**Calculated shear modulus and elastic constant C11 of crystals that contain sulfur**

Listed here are 13 crystals that contain sulfur together with their shear modulus and elastic constant C11, as calculated in the unnamed code at the PBEsol level.

| crystal | structure | shear modulus (GPa) | C11 (GPa) |
|---|---|---|---|
| ZrS | rock salt | 62.4 | 355.22 |
| Nb3S4 | P6_3/m | 55.0 | 155.88 |
| GaInS3 | R3c | 24.4 | 135.58 |
| MgCdS2 | P-3m1 | 28.2 | 122.95 |
| GaInS3 | P6_3/mmc | 27.2 | 111.42 |
| CuInS2 | I-42d | 26.8 | 96.80 |
| MgZnSeS | P3m1 | 20.8 | 92.72 |
| BaTaS3 | P6_3/mmc | 14.8 | 91.50 |
| Cd5Se2S3 | I-4m2 | 16.6 | 85.75 |
| K2TiSb2S6 | P-3 | 18.6 | 79.92 |
| Zn5Hg2Te6S | R3m | 19.6 | 75.73 |
| MgCd2HgS4 | I-42m | 17.2 | 71.99 |
| NaCdAgSiS4 | I-4 | 15.0 | 65.04 |

There is a broad tendency for the shear modulus and the elastic constant C11 to rise together, with some exceptions. Zn5Hg2Te6S does not follow this pattern: its shear modulus is higher than that of BaTaS3 (19.6 GPa against 14.8 GPa), yet its elastic constant C11 is lower (75.73 GPa against 91.50 GPa). The highest shear modulus here belongs to ZrS (62.4 GPa), and the lowest to BaTaS3 (14.8 GPa).